## Calculated mean nearest-neighbour distance, work function and surface energy of films with (100) faces that contain silicon

For 13 films with (100) faces that contain silicon, the table gives the mean nearest-neighbour distance, work function and surface energy. These are calculated values, obtained with PBE in VASP.

```
crystal         crystal structure    film  mean nearest-neighbour distance (Å)  work function (eV)  surface energy (J/m²)
NiSi(100)                    Pnma  13.0 Å                                2.287                 4.9                  2.107
Pd2SiGe(100)               Pmn2_1   7.0 Å                                2.434                 4.5                  1.131
ZrSi(100)                    Pnma  10.5 Å                                2.581                 2.7                  2.321
TiSi2(100)                   Fddd   8.4 Å                                2.486                 4.0                  2.081
LaSi2(100)               I4_1/amd   6.5 Å                                2.600                 3.5                  1.007
CoCuSi2(100)               Pmn2_1  12.0 Å                                2.274                 4.7                  1.667
Pt2SiGe(100)               Pmn2_1   7.3 Å                                2.421                 4.7                  1.221
CoRuSi2(100)                 P2_1  13.8 Å                                2.325                 4.4                  2.341
HfSiTe(100)                P4/nmm   5.5 Å                                2.703                 4.3                  1.414
HfCo2Si2(100)              I4/mmm   3.7 Å                                2.319                 4.7                  2.307
Pt2Si(100)                 I4/mmm   4.0 Å                                2.432                 5.3                  1.468
TiNiSi(100)                  Pnma  12.3 Å                                2.387                 4.7                  2.658
ZrTiCoSi2(100)              I-4m2   3.8 Å                                2.435                 3.7                  1.655
```

The largest work function in the table belongs to Pt2Si(100), at 5.3 eV. At the other end, ZrSi(100) has the smallest work function, at 2.7 eV. As a rough rule in this set, the larger the mean nearest-neighbour distance, the smaller the work function, with some pairs breaking the pattern.

A case that breaks the pattern is Pt2Si(100). Its mean nearest-neighbour distance of 2.432 Å is larger than the 2.274 Å of CoCuSi2(100), and yet its work function, at 5.3 eV, is larger than the 4.7 eV of CoCuSi2(100). Pt2Si(100) and ZrTiCoSi2(100) are almost equal in mean nearest-neighbour distance, at 2.432 Å and 2.435 Å. In work function they are clearly apart, at 5.3 eV and 3.7 eV.